### Computed transverse speed of sound, basal-plane Drude plasma energy and bulk modulus for a set of crystals of space group P3m1 that contain silver

Using the unnamed code at the r2SCAN level, we have calculated the transverse speed of sound, basal-plane Drude plasma energy and bulk modulus of 10 crystals of space group P3m1 that contain silver. The results are collected in the table below.

```json
[
  {"crystal": "AlCuAg", "transverse speed of sound (km/s)": 2.268, "basal-plane Drude plasma energy (eV)": 7.54, "bulk modulus (GPa)": 116},
  {"crystal": "CuAgRhIr", "transverse speed of sound (km/s)": 2.347, "basal-plane Drude plasma energy (eV)": 6.11, "bulk modulus (GPa)": 201},
  {"crystal": "TiCuAg", "transverse speed of sound (km/s)": 1.810, "basal-plane Drude plasma energy (eV)": 5.14, "bulk modulus (GPa)": 116},
  {"crystal": "AgPt2Ru", "transverse speed of sound (km/s)": 2.022, "basal-plane Drude plasma energy (eV)": 5.92, "bulk modulus (GPa)": 219},
  {"crystal": "Al2CuAg", "transverse speed of sound (km/s)": 2.314, "basal-plane Drude plasma energy (eV)": 6.84, "bulk modulus (GPa)": 108},
  {"crystal": "AlCuAg2", "transverse speed of sound (km/s)": 2.078, "basal-plane Drude plasma energy (eV)": 7.20, "bulk modulus (GPa)": 113},
  {"crystal": "AgRhIr2", "transverse speed of sound (km/s)": 2.471, "basal-plane Drude plasma energy (eV)": 7.80, "bulk modulus (GPa)": 246},
  {"crystal": "GaCuAg", "transverse speed of sound (km/s)": 1.684, "basal-plane Drude plasma energy (eV)": 8.79, "bulk modulus (GPa)": 106},
  {"crystal": "Al3CuAg", "transverse speed of sound (km/s)": 2.761, "basal-plane Drude plasma energy (eV)": 6.17, "bulk modulus (GPa)": 104},
  {"crystal": "Cu2AgRh", "transverse speed of sound (km/s)": 2.305, "basal-plane Drude plasma energy (eV)": 7.24, "bulk modulus (GPa)": 165}
]
```

The bulk modulus and the basal-plane Drude plasma energy do not appear to be related in any systematic way here.